**Computed mean nearest-neighbour distance and density of states near the Fermi level of crystals that contain rhodium**

The values in the table were obtained from AM05 calculations in Quantum ESPRESSO 7.5 and cover the mean nearest-neighbour distance and density of states near the Fermi level of 6 crystals that contain rhodium. The mean atomic mass in the table was not a result of the calculations but followed from the formula of each crystal.

```
crystal	structure	mean nearest-neighbour distance (Å)	DOS within 0.2 eV of the Fermi level (states/eV per atom)	mean atomic mass (u)
InRh	CsCl type	2.76	0.56	109
CdRh2Sn	Heusler	2.75	0.60	109
TiRh	CsCl type	2.66	1.35	75
CuRh2Sn	Heusler	2.65	0.39	97
Al3Rh	R-3m	2.60	0.45	46
AlRh	CsCl type	2.57	0.26	65
```

The density of states near the Fermi level ranged from 0.26 states/eV per atom for AlRh to 1.35 states/eV per atom for TiRh, so these two crystals had the lowest and the highest density of states near the Fermi level in the set. Crystals with a higher density of states near the Fermi level mostly had a larger mean nearest-neighbour distance as well. TiRh did not follow this tendency. Its density of states near the Fermi level was higher than that of InRh (1.35 states/eV per atom against 0.56 states/eV per atom), yet its mean nearest-neighbour distance was smaller, at 2.66 Å against 2.76 Å.